Crystals that contain cadmium: maximum atomic orbital moment and net spin moment per atom

For 6 crystals that contain cadmium we computed the maximum atomic orbital moment and net spin moment per atom at the PBEsol+SOC level in VASP 6.6.1. The results are given in the following table. The geometries come from an earlier relaxation with r2SCAN. The mean atomic mass is not a calculated result. It follows directly from the formula.

```
crystal       structure  max. orbital moment of an atom (μB)  mean atomic mass (u)  net moment per atom (μB)
VCdO3            I4/mcm                                0.004                 42.27                      0.04
MnAlCdAgO4          I-4                                0.007                 45.77                      0.62
Mn2CdSe2S          Imm2                                0.008                 68.71                      1.67
Mn3CdGe2         P6/mmm                                0.015                 70.41                      1.28
Mn3Cd2Re3Ge4       Cmmm                                0.102                103.23                      0.74
CdCoO2           P4/nmm                                0.248                 50.84                      0.76
```

Of all the crystals listed, CdCoO2 has the largest maximum atomic orbital moment at 0.248 μB, while VCdO3 has the smallest at 0.004 μB. As a rule of thumb for this table, the larger the maximum atomic orbital moment, the higher the mean atomic mass, although the trend is not strict. One exception is CdCoO2 compared with Mn3CdGe2: CdCoO2 has the larger maximum atomic orbital moment of the two (0.248 μB against 0.015 μB), yet its mean atomic mass is lower (50.84 u against 70.41 u).